### Debye temperature and minimum direct gap of crystals that contain iridium

For 13 crystals that contain iridium, the table gives the Debye temperature and minimum direct gap. These values come from calculations with PBEsol, carried out in VASP.

\begin{tabular}{lrr}
\hline
crystal & elastic Debye temperature (K) & minimum direct gap (eV) \\
\hline
IrSbS (P2\_13) & 378 & 1.52 \\
IrSbSe (P2\_13) & 345 & 1.35 \\
TaIrSi (half-Heusler) & 341 & 1.38 \\
LiIrS2 (P-3m1) & 338 & 1.21 \\
Zr4CoIr3Sb4 (P-43m) & 335 & 1.29 \\
TiIrAs (half-Heusler) & 330 & 0.89 \\
IrSbTe (P2\_13) & 326 & 1.05 \\
ZrIrSb (half-Heusler) & 319 & 1.82 \\
TaIrGe (half-Heusler) & 310 & 1.63 \\
Hf4CoIr3Sb4 (P-43m) & 305 & 1.21 \\
TaIrSn (half-Heusler) & 298 & 1.55 \\
IrF3 (R-3c) & 268 & 1.20 \\
SrTiGaIr (F-43m) & 161 & 0.79 \\
\hline
\end{tabular}

The largest minimum direct gap in the table belongs to ZrIrSb, at 1.82 eV, and the smallest to SrTiGaIr, at 0.79 eV. We see no systematic link between the Debye temperature and the minimum direct gap among these crystals. By Debye temperature alone, TaIrGe (310 K) and Hf4CoIr3Sb4 (305 K) are hard to tell apart. Their minimum direct gaps, 1.63 eV and 1.21 eV, are clearly different. The series IrSbS 1.52 eV, IrSbSe 1.35 eV, IrSbTe 1.05 eV replaces one element by the next one down its group, and the minimum direct gap drops at every step.